## Computed values for crystals of space group P-6m2 that contain iridium: density, formation energy and volume per atom

This table covers 11 crystals of space group P-6m2 that contain iridium. For each, the density, formation energy and volume per atom were computed with MACE-MPA-0. MACE was used.

| crystal | density (g/cm³) | formation energy (eV/atom) | volume per atom (Å³) |
|---|---|---|---|
| Al6CuIr | 5.6 | −0.296 | 15.45 |
| Al3Ir | 7.5 | −0.328 | 15.04 |
| Al3Cu3Ir2 | 9.2 | −0.349 | 14.78 |
| NdAuIrSi3 | 9.7 | −0.423 | 17.67 |
| Mn6PdIr | 10.4 | −0.076 | 12.50 |
| Mn6AuIr | 11.7 | 0.000 | 12.76 |
| Mn6PtIr | 12.3 | −0.179 | 12.12 |
| Co3Ir | 12.7 | 0.051 | 12.10 |
| CoIrRu2 | 14.0 | 0.070 | 13.41 |
| NiPtIr6 | 20.5 | 0.111 | 14.28 |
| PtIr9 | 22.0 | 0.081 | 14.55 |

When the crystals are compared, a higher formation energy is usually matched by a higher density. Against this tendency, the density of Al6CuIr (5.6 g/cm³) is lower than that of NdAuIrSi3 (9.7 g/cm³), although Al6CuIr has a higher formation energy (−0.296 eV/atom against −0.423 eV/atom).